Calculated effective electron mass, effective hole mass and formation energy of crystals of space group Cm

For 7 crystals of space group Cm, the effective electron mass, effective hole mass and formation energy below were computed with r2SCAN using GPAW 26.7.0.

| crystal | electron mass (mₑ) | hole mass (mₑ) | formation energy (eV/atom) |
|---|---|---|---|
| Si2Ge3Sn | 0.090 | 0.108 | 0.0636 |
| Zn2BeHg3Te6 | 0.061 | 0.149 | -0.3331 |
| Zn3CdHg2Se3S3 | 0.085 | 0.204 | -0.6227 |
| Zn4TeSe2S | 0.137 | 0.304 | -0.7958 |
| Cd6TeSe4S | 0.103 | 0.310 | -0.7229 |
| Cd5SeS4 | 0.137 | 0.347 | -0.8041 |
| ZrHfTi2O8 | 0.943 | 1.809 | -3.4838 |

- The highest formation energy belongs to Si2Ge3Sn (0.0636 eV/atom), the lowest to ZrHfTi2O8 (-3.4838 eV/atom).
- Broadly, effective hole mass and formation energy run opposite, so a larger effective hole mass usually means a lower formation energy.
- The trend fails for Cd6TeSe4S against Zn4TeSe2S. With the larger effective hole mass (0.310 mₑ against 0.304 mₑ), Cd6TeSe4S has the higher formation energy (-0.7229 eV/atom against -0.7958 eV/atom).